**Elastic constant C12, elastic constant C44 and lattice parameter a in crystals with the Heusler structure**

This table covers 12 crystals with the Heusler structure. It gives their elastic constant C12, elastic constant C44 and lattice parameter a, calculated with PBEsol. The program was Quantum ESPRESSO. The mean atomic mass is not a calculated result. It follows from the formula.

```
crystal  C12 (GPa)  C44 (GPa)   a (Å)  mean atomic mass (u)
Cs2HgS        14.9       12.2  8.2527                   125
Ba2AuP        23.4       21.8  7.7607                   126
Ca2AuP        25.7       27.1  7.0394                    77
ScPt2Sn      166.5       59.2  6.5247                   138
Li2CuSb       61.3       56.7  6.2348                    50
ZrInNi2      130.0       77.5  6.2269                    81
NbAlRu2      160.2      120.1  6.1226                    81
Ga2RhRu      151.5      107.1  5.9730                    86
TiAlCu2      132.1      110.4  5.9526                    50
VInFe2       155.3       90.1  5.8798                    69
TaAlFe2      140.2      149.6  5.8427                    80
LiZnCu2       99.8       79.8  5.7525                    50
```

The elastic constant C44 and the elastic constant C12 tend to rise together. A higher elastic constant C44 usually comes with a higher elastic constant C12. Not every pair fits. For TiAlCu2 the elastic constant C44 is 110.4 GPa and the elastic constant C12 is 132.1 GPa. For ScPt2Sn they are 59.2 GPa and 166.5 GPa. The elastic constant C12 of TiAlCu2 is lower, although its elastic constant C44 is higher. ScPt2Sn has the highest elastic constant C12 in the table, 166.5 GPa. Cs2HgS has the lowest elastic constant C12, 14.9 GPa. Split the table. The 3 crystals that contain aluminium average 144.2 GPa in elastic constant C12. The others average 92.0 GPa.